# Crystals of space group Cmmm, volume per atom and density

The table lists volume per atom and density for 13 crystals of space group Cmmm, calculated with PBE in VASP. The mean atomic mass is not a calculated result. It follows from the formula.

| crystal | volume per atom (Å³) | mean atomic mass (u) | density (g/cm³) |
|---|---|---|---|
| HoHgF4 | 19.9 | 73.59 | 6.1 |
| In2Se3 | 36.6 | 93.31 | 4.2 |
| SnBi2O | 23.4 | 138.17 | 9.8 |
| BiN | 23.7 | 111.49 | 7.8 |
| Ti3SiO8 | 10.0 | 24.97 | 4.2 |
| MoSi4 | 16.4 | 41.66 | 4.2 |
| Al3Ni5 | 11.7 | 46.80 | 6.6 |
| HgSi4 | 19.3 | 62.59 | 5.4 |
| Zr2Al3N | 17.3 | 46.23 | 4.4 |
| SnH2 | 18.9 | 40.24 | 3.5 |
| Rb3Ir2 | 45.9 | 128.17 | 4.6 |
| Mg4Cd | 24.5 | 41.93 | 2.8 |
| BC5 | 12.1 | 11.81 | 1.6 |

The highest density belongs to SnBi2O, at 9.8 g/cm³. The lowest belongs to BC5, at 1.6 g/cm³. Crystals with a higher density mostly have a higher mean atomic mass as well.

Ti3SiO8 and Mg4Cd depart from this. The density of Ti3SiO8 is higher (4.2 g/cm³ against 2.8 g/cm³), but its mean atomic mass is lower (24.97 u against 41.93 u). Mg4Cd has heavier atoms than Ti3SiO8 yet the lower density. With density equal to mean atomic mass over volume per atom, the explanation is the space each atom of Mg4Cd occupies, 24.5 Å³ against 10.0 Å³.